This table gives the Debye temperature, elastic constant C33 and formation energy of 18 crystals of space group P4/mmm as calculated with MACE-MPA-0 in MACE.

| crystal | elastic Debye temperature (K) | C33 (GPa) | formation energy (eV/atom) |
|---|---|---|---|
| LiCdH2 | 269.2 | 62.47 | 0.0656 |
| Ni6PtSn | 394.6 | 256.29 | -0.1113 |
| HfCrC2 | 588.9 | 497.93 | -0.2569 |
| Ti2CoMo | 328.8 | 240.95 | -0.2616 |
| Nb2CoIr | 324.4 | 335.20 | -0.2809 |
| CaLa2CdAg4 | 162.4 | 67.65 | -0.2954 |
| HfNiSi2 | 355.5 | 282.65 | -0.4397 |
| TaNbC2 | 629.7 | 707.58 | -0.5917 |
| Li5HfAs2N | 431.6 | 212.34 | -0.7892 |
| NaLuBiI | 171.5 | 60.79 | -0.8576 |
| Cs2YAuI6 | 110.9 | 12.75 | -1.3069 |
| BaGe2PbO6 | 479.4 | 228.61 | -1.8249 |
| BaNbPO2 | 383.6 | 242.58 | -1.9594 |
| Sr3Ru2SnO9 | 472.3 | 256.60 | -2.0252 |
| Ba2TaAsO6 | 409.5 | 148.09 | -2.6153 |
| Hf2SnPbO6 | 400.8 | 319.89 | -2.6502 |
| Sr3Zr2SnO9 | 540.1 | 298.77 | -3.0135 |
| Ba4Zr3SnO12 | 491.6 | 272.84 | -3.1191 |

- In the elastic constant C33 column, the top value is found for TaNbC2 and the bottom value for Cs2YAuI6, 707.58 GPa and 12.75 GPa respectively.
- In most pairs of crystals, the one with the higher elastic constant C33 also has the higher Debye temperature.
- The elastic constant C33 of Nb2CoIr is higher than that of BaGe2PbO6, 335.20 GPa compared with 228.61 GPa, and still its Debye temperature is lower: 324.4 K for Nb2CoIr, 479.4 K for BaGe2PbO6.
- Averaged over the 3 crystals that contain niobium, the elastic constant C33 is 428.45 GPa, and over the remaining ones it is 214.57 GPa.